# Results for films that contain oxygen: ionisation energy, band gap and electron affinity

Below are 10 films that contain oxygen with their ionisation energy, band gap and electron affinity. All values come from PBE calculations run in CP2K. The geometries used here were relaxed with LDA in a separate step.

| crystal | crystal structure | film | ionisation energy (eV) | band gap (eV) | electron affinity (eV) |
|---|---|---|---|---|---|
| HfO2(100) | P4_2/nmc | 19.5 Å | 5.684 | 3.882 | 1.8 |
| SiO2(001) | P4_12_12 | 5.2 Å | 7.669 | 3.421 | 4.2 |
| YAlO3(11-20) | P3m1 | 6.6 Å | 4.636 | 3.298 | 1.3 |
| HfTiO4(100) | P-42_1m | 9.3 Å | 7.631 | 3.008 | 4.6 |
| Al2CO(11-20) | P-6m2 | 3.4 Å | 5.615 | 2.613 | 3.0 |
| MgTi2O5(001) | Cmcm | 14.8 Å | 6.096 | 2.279 | 3.8 |
| RbScO2(11-20) | R-3m | 4.8 Å | 3.285 | 1.987 | 1.3 |
| Bi2SeO2(101) | I4/mmm | 3.7 Å | 4.957 | 1.670 | 3.3 |
| NbAlO4(010) | Cmmm | 9.7 Å | 7.171 | 1.422 | 5.7 |
| Zr2TeSO2(100) | P2_1 | 5.8 Å | 4.954 | 0.994 | 4.0 |

The highest ionisation energy in the table belongs to SiO2(001) (7.669 eV), the lowest to RbScO2(11-20) (3.285 eV). The ionisation energy and the electron affinity tend to rise together: where the ionisation energy is higher, the electron affinity is usually larger. HfO2(100) goes against this tendency. Its ionisation energy is higher than that of Zr2TeSO2(100) (5.684 eV against 4.954 eV), yet its electron affinity is smaller (1.8 eV against 4.0 eV).